Band gaps computed for crystals of space group R3m that contain sulfur

The table below lists the band gaps of 10 crystals of space group R3m that contain sulfur, calculated with GLLB-SC in GPAW. The crystal structures were relaxed beforehand with PBE. The mean atomic mass is not a result of the calculations. It follows directly from the chemical formula.

| crystal | band gap (eV) | mean atomic mass (u) |
|---|---|---|
| TiSn3TeS7 | 0.4 | 63.00 |
| SnPbSeS | 0.4 | 109.24 |
| ZnHgSeS | 0.8 | 94.25 |
| ZnHgS2 | 1.1 | 82.52 |
| HgPbS2 | 1.4 | 117.98 |
| Cd2SeS | 1.5 | 83.96 |
| ZnPbS2 | 2.0 | 84.17 |
| Tl3AsS3 | 2.4 | 112.03 |
| Zn2SeS | 2.5 | 60.45 |
| CdPbS2 | 2.8 | 95.93 |

Within this set, the band gap does not follow the mean atomic mass in any clear way. The series ZnPbS2 2.0 eV, CdPbS2 2.8 eV, HgPbS2 1.4 eV varies only one element down a group of the periodic table. The band gap does not move consistently in either direction. ZnHgSeS and CdPbS2 have nearly the same mean atomic mass, 94.25 u and 95.93 u, but clearly different band gaps: 0.8 eV and 2.8 eV.

The calculations leave open whether each of these crystals can be made. Some exist only on paper.